Calculated elastic constant C12, elastic constant C33 and maximum zone-centre phonon frequency without LO shift for crystals that contain carbon

Here are 13 crystals that contain carbon with their elastic constant C12, elastic constant C33 and maximum zone-centre phonon frequency without LO shift. The values come from r2SCAN calculations run in the unnamed code.

```
crystal             C12 (GPa)  C33 (GPa)  max. phonon at Γ, no LO shift (cm⁻¹)
Si4SnC5 (I-4m2)         24.14     360.93                                896.20
Na4Mg2CS2 (P4/mmm)      27.55      41.54                                387.67
LiIn2TlC2 (P-6m2)       35.49      46.86                               1409.82
NbAlWC (P-6m2)          89.93     340.40                                651.08
TiNbAlC (P-6m2)         91.25     296.34                                643.68
HfNbC2 (I4_1/amd)      112.27     595.33                                616.12
Hf2TiC2N (P-3m1)       126.96     523.37                                674.34
HfTa3C4 (I4/mmm)       134.18     692.40                                648.01
MoSiC2 (P6_3mc)        157.89     453.41                                779.60
Zr2HfCN2 (I4/mmm)      162.86     530.99                                558.21
Hf2Nb2C3 (I4/mmm)      171.69     458.10                                701.74
Nb2WCN2 (P3m1)         231.03     826.34                                710.40
TaNbC2 (P4/nmm)        246.35     708.81                                625.65
```

The elastic constant C33 runs from 41.54 GPa for Na4Mg2CS2 up to 826.34 GPa for Nb2WCN2. On the whole, elastic constant C33 goes up with elastic constant C12: where the elastic constant C12 is higher, the elastic constant C33 tends to be higher too. MoSiC2 and HfNbC2 go against this. MoSiC2 has the higher elastic constant C12 of the two (157.89 GPa against 112.27 GPa), yet its elastic constant C33 is lower: 453.41 GPa against 595.33 GPa. The 3 crystals that contain nitrogen have a mean elastic constant C33 of 626.90 GPa, the others one of 399.41 GPa.